Results for crystals that contain nitrogen: band gap, minimum optical phonon frequency and Fermi velocity

This table gives the band gap, minimum optical phonon frequency and Fermi velocity for 13 crystals that contain nitrogen. The values come from calculations with PBE, done in VASP.

\begin{tabular}{lrrr}
\hline
crystal & band gap (eV) & min. optical phonon at Γ (cm⁻¹) & mean Fermi velocity (×10⁵ m/s) \\
\hline
NbMoN2 (P4/mmm) & 0.0 & -348.08 & 5.3 \\
InBiN2 (P4/mmm) & 0.0 & -87.65 & 6.8 \\
ZrMoCN (R3m) & 0.0 & 141.51 & 4.8 \\
TaVN2 (P-3m1) & 0.0 & 205.81 & 2.8 \\
HfWCN (P4/mmm) & 0.0 & 83.52 & 7.1 \\
Ag2HN (R3m) & 0.0 & -417.00 & 2.1 \\
Ga2SbN (P3m1) & 0.0 & 49.06 & 5.0 \\
Hf2CN (P-3m1) & 0.0 & 131.36 & 5.4 \\
SrN2 (I4/mmm) & 0.0 & 223.27 & 5.0 \\
RuMoN2 (P-3m1) & 0.0 & -126.23 & 3.7 \\
HfTaN2 (P-3m1) & 0.0 & 118.64 & 4.7 \\
ScBN2 (P4/mmm) & 0.0 & -742.73 & 4.6 \\
NbMoN2 (P-3m1) & 0.0 & 188.11 & 5.9 \\
\hline
\end{tabular}

At the top of the range in minimum optical phonon frequency stands SrN2, with 223.27 cm⁻¹. At the bottom stands ScBN2, with -742.73 cm⁻¹. The data give no clear trend between the minimum optical phonon frequency and the Fermi velocity. Imaginary phonon frequencies are written here with a negative sign. Their presence means that this form of the structure is not stable.